Maximum atomic spin moment and formation energy of selected crystals of space group Cmmm

The table below lists maximum atomic spin moment and formation energy for 10 crystals of space group Cmmm, calculated with PBEsol in VASP 6.6.1. Mean atomic mass comes from the formula alone, not from the calculations.

| crystal | max. spin moment of an atom (μB) | formation energy (eV/atom) | mean atomic mass (u) |
|---|---|---|---|
| FeNiPt2 | 2.946 | -0.165 | 126.2 |
| TlFe2 | 2.330 | 0.587 | 105.4 |
| FeNi6Cu | 2.718 | -0.032 | 58.9 |
| GdCo3Ni2 | 6.689 | -0.134 | 75.2 |
| Mn2FeNi9 | 3.168 | -0.089 | 57.8 |
| FeNi6Pt | 2.823 | -0.062 | 75.4 |
| TaFeSe2O2 | 2.783 | -1.191 | 71.1 |
| FeSnH2 | 2.034 | 0.467 | 44.1 |
| Y2AlGaCo8 | 1.121 | -0.249 | 62.2 |
| Al5Co2Pt3 | 0.616 | -0.785 | 83.8 |

Maximum atomic spin moment ranges from 0.616 μB for Al5Co2Pt3 to 6.689 μB for GdCo3Ni2. Mean atomic mass and maximum atomic spin moment show no clear relation in this table.

Splitting the table, the 5 crystals that contain nickel average 3.669 μB in maximum atomic spin moment, against 1.777 μB for all others. The mean atomic mass of GdCo3Ni2 (75.2 u) is close to that of FeNi6Pt (75.4 u). Their maximum atomic spin moment values, 6.689 μB and 2.823 μB, are not.